This table collects the band gaps of 8 crystals of three elements. The values come from BLYP calculations carried out in VASP. The structures used here are those obtained by relaxation with LDA. The mean atomic mass follows directly from each formula and is not a calculated quantity.

\begin{tabular}{lrr}
\hline
crystal & mean atomic mass (u) & band gap (eV) \\
\hline
Ta2NbC3 (Ima2) & 81.8 & 0.0 \\
Zn5HgTe6 (P3m1) & 107.8 & 0.7 \\
Cd5HgTe6 (P3m1) & 127.4 & 0.4 \\
InAlN2 (I-42d) & 42.5 & 1.7 \\
Mg5HgTe6 (P3m1) & 90.6 & 0.9 \\
MnCrGa2 (Heusler) & 61.6 & 0.0 \\
Ta2NbN3 (Ima2) & 82.8 & 0.0 \\
Ta2NbP3 (Ima2) & 91.3 & 0.0 \\
\hline
\end{tabular}

The 3 crystals that contain niobium have a mean band gap of 0.0 eV, against 0.7 eV for the others. The data give no clear trend of mean atomic mass with band gap. Measured band gaps are usually larger than those obtained with BLYP.